# Density of states near the Fermi level and defect formation energy across point defects in crystals that contain palladium

For 13 point defects in crystals that contain palladium, I ran r2SCAN calculations in VASP 6.6.1 and collected the density of states near the Fermi level and defect formation energy in the table below.

```json
[
  {"crystal": "Cu3Au4PdSn4", "crystal structure": "C2/m", "defect": "Pd-on-Cu antisite (site 1 of 3), cell of 36 atoms", "DOS within 0.4 eV of the Fermi level (states/eV per atom)": 0.333, "defect formation energy (eV)": -0.7},
  {"crystal": "Pd2Rh", "crystal structure": "CdI2 type", "defect": "Rh-on-Pd antisite, cell of 27 atoms", "DOS within 0.4 eV of the Fermi level (states/eV per atom)": 1.641, "defect formation energy (eV)": -0.1},
  {"crystal": "Mg4Pd3", "crystal structure": "R-3", "defect": "H interstitial, cell of 29 atoms", "DOS within 0.4 eV of the Fermi level (states/eV per atom)": 0.343, "defect formation energy (eV)": 0.0},
  {"crystal": "AlPd6BBi", "crystal structure": "P-6", "defect": "B interstitial, cell of 28 atoms", "DOS within 0.4 eV of the Fermi level (states/eV per atom)": 0.265, "defect formation energy (eV)": 0.4},
  {"crystal": "Th3HfPd12", "crystal structure": "P-3m1", "defect": "H interstitial, cell of 33 atoms", "DOS within 0.4 eV of the Fermi level (states/eV per atom)": 0.229, "defect formation energy (eV)": 0.7},
  {"crystal": "LaPd2Ge2", "crystal structure": "I4/mmm", "defect": "La-on-Pd antisite, cell of 25 atoms", "DOS within 0.4 eV of the Fermi level (states/eV per atom)": 0.430, "defect formation energy (eV)": 1.5},
  {"crystal": "LuInPd", "crystal structure": "P-62m", "defect": "Pd-on-Lu antisite, cell of 27 atoms", "DOS within 0.4 eV of the Fermi level (states/eV per atom)": 0.535, "defect formation energy (eV)": 1.6},
  {"crystal": "Y3Pd4", "crystal structure": "R-3", "defect": "Pd vacancy (site 2 of 3), cell of 27 atoms", "DOS within 0.4 eV of the Fermi level (states/eV per atom)": 0.535, "defect formation energy (eV)": 1.6},
  {"crystal": "ThPd3", "crystal structure": "P6_3/mmc", "defect": "Pd vacancy (site 1 of 2), cell of 31 atoms", "DOS within 0.4 eV of the Fermi level (states/eV per atom)": 0.250, "defect formation energy (eV)": 1.9},
  {"crystal": "MgPd", "crystal structure": "CsCl type", "defect": "Pd-on-Mg antisite, cell of 32 atoms", "DOS within 0.4 eV of the Fermi level (states/eV per atom)": 0.352, "defect formation energy (eV)": 2.3},
  {"crystal": "LiGa2Pd", "crystal structure": "Heusler", "defect": "Pd vacancy, cell of 31 atoms", "DOS within 0.4 eV of the Fermi level (states/eV per atom)": 0.248, "defect formation energy (eV)": 2.4},
  {"crystal": "CdPd5As", "crystal structure": "P4/mmm", "defect": "Pd-on-As antisite, cell of 28 atoms", "DOS within 0.4 eV of the Fermi level (states/eV per atom)": 0.567, "defect formation energy (eV)": 3.5},
  {"crystal": "HfPd3", "crystal structure": "P6_3/mmc", "defect": "Hf vacancy (site 2 of 2), cell of 31 atoms", "DOS within 0.4 eV of the Fermi level (states/eV per atom)": 0.308, "defect formation energy (eV)": 5.3}
]
```

The extremes of the defect formation energy are the Hf vacancy in HfPd3 at 5.3 eV and the Pd-on-Cu antisite in Cu3Au4PdSn4 at −0.7 eV. There is no clear trend between the defect formation energy and the density of states near the Fermi level here. Defects are taken as neutral, and atoms removed or added are exchanged with the pure elements.